The table below lists density of states near the Fermi level, density and Fermi velocity for 6 crystals of space group P-3m1, all calculated with revTPSS in VASP 6.6.1.

| crystal | DOS within 0.2 eV of the Fermi level (states/eV per atom) | density (g/cm³) | mean Fermi velocity (×10⁵ m/s) |
|---|---|---|---|
| LiTiTe2 | 0.4 | 5.62 | 2.6 |
| LiTiSe2 | 0.6 | 4.90 | 3.4 |
| LiTiS2 | 0.5 | 3.16 | 3.8 |
| TaMoC2 | 0.6 | 11.37 | 4.0 |
| NbMoN2 | 0.4 | 8.58 | 5.9 |
| HfTaC2 | 0.3 | 12.96 | 6.0 |

The density and the Fermi velocity move in the same direction for most of these crystals, with a higher density generally meaning a higher Fermi velocity. The tendency does not hold for LiTiTe2 and LiTiS2. The density is 5.62 g/cm³ for LiTiTe2 and 3.16 g/cm³ for LiTiS2, while the Fermi velocity is 2.6 ×10⁵ m/s and 3.8 ×10⁵ m/s respectively, so the Fermi velocity of LiTiTe2 is lower.